This memo reports the ionisation energy and minimum direct gap of 10 films with (11-20) faces that contain tellurium. All values were calculated with HSE06 using VASP. All crystal structures had been relaxed with PBEsol before the present calculations were made.

<table>
<tr><th>crystal</th><th>crystal structure</th><th>film</th><th>ionisation energy (eV)</th><th>minimum direct gap (eV)</th></tr>
<tr><td>ZnTe(11-20)</td><td>P6_422</td><td>7.8 Å</td><td>4.755</td><td>1.34</td></tr>
<tr><td>LiScTe2(11-20)</td><td>R3m</td><td>6.9 Å</td><td>5.718</td><td>1.99</td></tr>
<tr><td>MgTe(11-20)</td><td>–</td><td>9 Å, Te at the surface</td><td>6.493</td><td>3.51</td></tr>
<tr><td>HgTe(11-20)</td><td>wurtzite</td><td>6.9 Å</td><td>5.568</td><td>1.80</td></tr>
<tr><td>Ag6TeO6(11-20)</td><td>R-3</td><td>5.1 Å</td><td>5.507</td><td>1.24</td></tr>
<tr><td>CdTe(11-20)</td><td>wurtzite</td><td>6.9 Å</td><td>5.944</td><td>2.66</td></tr>
<tr><td>Zn2TeSe(11-20)</td><td>P3m1</td><td>6.2 Å</td><td>6.154</td><td>3.09</td></tr>
<tr><td>ZnCdTe2(11-20)</td><td>P3m1</td><td>8.8 Å</td><td>5.873</td><td>2.68</td></tr>
<tr><td>Mg2TeS(11-20)</td><td>P3m1</td><td>10.7 Å</td><td>6.186</td><td>3.26</td></tr>
<tr><td>Cd2TeS(11-20)</td><td>P3m1</td><td>6.5 Å</td><td>6.133</td><td>2.64</td></tr>
</table>

In general, crystals with a higher ionisation energy also have a larger minimum direct gap, although the relation is not strict. The tendency is not followed by Cd2TeS(11-20) and ZnCdTe2(11-20). Here Cd2TeS(11-20) has the higher ionisation energy, 6.133 eV compared with 5.873 eV, while its minimum direct gap of 2.64 eV is smaller than the value of 2.68 eV for ZnCdTe2(11-20). The largest minimum direct gap in the table belongs to MgTe(11-20) (3.51 eV). The smallest belongs to Ag6TeO6(11-20) (1.24 eV).